### Crystals of two elements compared by Debye temperature, maximum zone-centre phonon frequency without LO shift, density of states near the Fermi level and longitudinal speed of sound

The table lists Debye temperature, maximum zone-centre phonon frequency without LO shift, density of states near the Fermi level and longitudinal speed of sound for 8 crystals of two elements, calculated with optB86b-vdW in VASP.

```
crystal,elastic Debye temperature (K),"max. phonon at Γ, no LO shift (cm⁻¹)",DOS within 0.2 eV of the Fermi level (states/eV per atom),longitudinal speed of sound (km/s)
VC (rock salt),975.77,556.17,0.57,10.2
TaC (rock salt),581.19,549.74,0.32,6.6
HfN (rock salt),503.84,502.68,0.31,6.0
Co2P (antifluorite),585.89,409.29,0.53,7.3
LiAl (Fd-3m),576.39,363.27,0.17,7.3
LiGa (Fd-3m),341.69,359.02,0.17,4.4
ScN (rock salt),901.57,303.91,0.02,10.0
ThSn3 (Cu3Au type),210.20,137.31,0.77,3.6
```

In most pairs, the crystal with the higher longitudinal speed of sound also has the higher Debye temperature. Compare LiAl with TaC. With 7.3 km/s, LiAl has a higher longitudinal speed of sound than TaC (6.6 km/s), and still its Debye temperature of 576.39 K is lower than that of TaC, which is 581.19 K. VC tops the table in longitudinal speed of sound with 10.2 km/s, while ThSn3 comes last with 3.6 km/s.